For 14 crystals that contain antimony, we calculated the formation energy, mean nearest-neighbour distance and density with PBE+D3(BJ), running CP2K. Here is what came out. The mean atomic mass needs no calculation, since the formula fixes it.

| crystal | formation energy (eV/atom) | mean nearest-neighbour distance (Å) | density (g/cm³) | mean atomic mass (u) |
|---|---|---|---|---|
| In4Bi3Sb (Pmma) | 0.000 | 3.09 | 8.5 | 151.0 |
| La4BiSb3 (Pm-3m) | -1.231 | 3.25 | 6.8 | 141.2 |
| LaSb2 (Cmce) | -0.902 | 3.07 | 7.0 | 127.5 |
| InSbTe3 (C2/m) | -0.184 | 2.99 | 6.6 | 123.9 |
| Sr4BiSb (Cmmm) | -0.832 | 3.38 | 5.0 | 113.5 |
| GaInSb2 (R3m) | -0.065 | 2.72 | 5.5 | 107.0 |
| In4Sb3N (P3m1) | 0.235 | 2.60 | 5.8 | 104.8 |
| In4Sb2AsP (P-42m) | -0.088 | 2.67 | 5.4 | 101.1 |
| CaCdSb (P-62m) | -0.560 | 3.06 | 5.6 | 91.4 |
| In5SbAs2P2 (R3m) | -0.143 | 2.62 | 5.2 | 90.8 |
| In4SbAsP2 (P-42m) | -0.124 | 2.63 | 5.2 | 89.7 |
| AlBSb2 (P-4m2) | 0.321 | 2.42 | 5.0 | 70.3 |
| Al2GaSbAs2 (Imm2) | -0.264 | 2.49 | 4.4 | 65.9 |
| B2SbAs (P-4m2) | 0.256 | 2.14 | 5.8 | 54.6 |

As a rough rule here, the larger the mean nearest-neighbour distance, the lower the formation energy. In4Bi3Sb and Al2GaSbAs2 go against this. The mean nearest-neighbour distance of In4Bi3Sb is larger (3.09 Å versus 2.49 Å), but its formation energy, 0.000 eV/atom, is higher than the -0.264 eV/atom of Al2GaSbAs2. Compare In4Bi3Sb and LaSb2. Their mean nearest-neighbour distance values, 3.09 Å and 3.07 Å, are nearly equal, whereas their formation energy values, 0.000 eV/atom and -0.902 eV/atom, are clearly apart.